# Calculated volume per atom, minimum direct gap and formation energy for crystals that contain germanium

This table holds calculated values of the volume per atom, minimum direct gap and formation energy for 6 crystals that contain germanium. The calculations were done in the unnamed code at the PBEsol level.

```
crystal,structure,volume per atom (Å³),minimum direct gap (eV),formation energy (eV/atom)
Zr2GeSnO8,I-4,10.9,3.598,-2.6059
Si2GeSnO8,P3m1,20.4,2.612,-2.0194
Sr2TiGeO6,P-3m1,12.9,2.426,-2.5992
La3Ge2N3O4,I-4m2,12.5,1.199,-1.8905
Si7Ge5,Cm,21.0,0.375,0.0236
Ge5SnTe6,Pm,27.1,0.273,-0.1199
```

- For the formation energy, the two extremes are Si7Ge5, at 0.0236 eV/atom, and Zr2GeSnO8, at -2.6059 eV/atom.
- Crystals with a higher formation energy mostly have a smaller minimum direct gap, although this is a tendency rather than a strict rule.
- Not every pair follows this. Although Si2GeSnO8 has a higher formation energy than Sr2TiGeO6 (-2.0194 eV/atom against -2.5992 eV/atom), its minimum direct gap is larger (2.612 eV against 2.426 eV).